### Net spin moments per atom of crystals of space group C2/m

Here we give the net spin moments per atom for 10 crystals of space group C2/m. These are calculated values, obtained with PBE+U in VASP 6.6.1. The mean atomic mass is not a calculated result. It follows directly from the chemical formula.

<table>
<tr><th>crystal</th><th>net moment per atom (μB)</th><th>mean atomic mass (u)</th></tr>
<tr><td>Y2NiSi4O12</td><td>0.105</td><td>28.46</td></tr>
<tr><td>RbV4O10</td><td>0.067</td><td>29.95</td></tr>
<tr><td>Ti2CoAgF11</td><td>0.200</td><td>31.43</td></tr>
<tr><td>Ca2Fe3O5</td><td>0.000</td><td>32.77</td></tr>
<tr><td>Cs2Mn6O13</td><td>0.857</td><td>38.26</td></tr>
<tr><td>CrFe3Ag3O8</td><td>0.114</td><td>44.74</td></tr>
<tr><td>Rb4Fe3O6</td><td>0.000</td><td>46.57</td></tr>
<tr><td>V4Bi2O11</td><td>0.000</td><td>46.92</td></tr>
<tr><td>Lu2Y3V2O12</td><td>0.053</td><td>47.92</td></tr>
<tr><td>Eu2Zn2As3</td><td>1.999</td><td>94.21</td></tr>
</table>

The mean atomic mass and the net spin moment per atom appear to vary independently here.